For 8 crystals of space group P4/nmm that contain fluorine, lattice parameter c and minimum direct gap were calculated with PBE in the unnamed plane-wave code and are given in the table.

| crystal | c (Å) | minimum direct gap (eV) |
|---|---|---|
| BaCdBiF | 9.98 | 0.20 |
| CaCdPF | 8.82 | 1.14 |
| BaClF | 7.33 | 5.44 |
| SrClF | 7.06 | 5.95 |
| BaCdPF | 9.59 | 1.16 |
| CaClF | 6.96 | 5.68 |
| SrCdPF | 9.17 | 1.21 |
| BaIF | 8.48 | 4.06 |

- In lattice parameter c, the table spanned 6.96 Å (CaClF) to 9.98 Å (BaCdBiF).
- Where the lattice parameter c was larger, the minimum direct gap was mostly smaller.
- Against this tendency, SrClF had a larger lattice parameter c than CaClF (7.06 Å and 6.96 Å) but a larger minimum direct gap (5.95 eV and 5.68 eV).
- With one element moving down its group, as in CaCdPF 8.82 Å, SrCdPF 9.17 Å, BaCdPF 9.59 Å, the lattice parameter c rose every time.
- A mean lattice parameter c of 7.12 Å was found for the 3 crystals that contain chlorine, and of 9.21 Å for the others.